## Table of transverse speed of sound and elastic constant C44 for crystals that contain nickel

Ran 7 crystals that contain nickel in MACE 0.3.16 with MACE-MPA-0. The table lists the resulting transverse speed of sound and elastic constant C44. Mean atomic mass was taken from the chemical formula. No calculation involved.

\begin{tabular}{lrrrr}
\hline
crystal & structure & transverse speed of sound (km/s) & mean atomic mass (u) & C44 (GPa) \\
\hline
CoNiB2 & P4/mmm & 4.201 & 35 & 132.96 \\
Mn2Fe3Ni4Pt & P4mm & 2.719 & 71 & 114.09 \\
NiCu2Ru & I4/mmm & 2.562 & 72 & 106.50 \\
TiTaNbNi9 & P4mm & 2.752 & 71 & 81.25 \\
Ni6Sn2B & P-62m & 2.087 & 67 & 64.02 \\
NiCuSn2 & P3m1 & 2.071 & 90 & 47.12 \\
Ni2As & P-62m & 1.452 & 64 & 8.41 \\
\hline
\end{tabular}

Most crystals here follow one pattern. The higher the elastic constant C44, the higher the transverse speed of sound. A few break it. Mn2Fe3Ni4Pt and TiTaNbNi9 go against this. Elastic constant C44: 114.09 GPa for Mn2Fe3Ni4Pt, 81.25 GPa for TiTaNbNi9. Transverse speed of sound: 2.719 km/s for Mn2Fe3Ni4Pt, 2.752 km/s for TiTaNbNi9. So Mn2Fe3Ni4Pt has the higher elastic constant C44 but the lower transverse speed of sound. The elastic constant C44 of CoNiB2 is the highest here, 132.96 GPa. That of Ni2As is the lowest, 8.41 GPa.